## Crystals that contain zinc, with mean nearest-neighbour distance, density, band gap and maximum atomic spin moment

This table holds calculated mean nearest-neighbour distance, density, band gap and maximum atomic spin moment for 8 crystals that contain zinc. The method is PBEsol, and the program is VASP 6.6.1.

```
crystal      structure  mean nearest-neighbour distance (Å)  density (g/cm³)  band gap (eV)  max. spin moment of an atom (μB)
LaZnCo3Ni        P-6m2                                2.516              8.5           0.00                              1.23
TmZn         CsCl type                                3.033              9.1           0.00                              1.29
Rb2ZnCuCl6       P-3m1                                2.626              3.5           0.00                              0.50
LaZnCo4          P-6m2                                2.501              8.5           0.00                              1.29
MnZn3           P4/mmm                                2.623              8.0           0.00                              2.69
V2Zn3Al3          C222                                2.588              5.6           0.00                              0.60
Cs6ZnCoCl10      I-42m                                2.769              3.6           0.99                              2.38
ZnCr2O4       I4_1/amd                                1.961              5.5           1.22                              2.70
```

The mean nearest-neighbour distance ranges from 1.961 Å for ZnCr2O4 up to 3.033 Å for TmZn. In this table the mean nearest-neighbour distance and the band gap show no clear relation.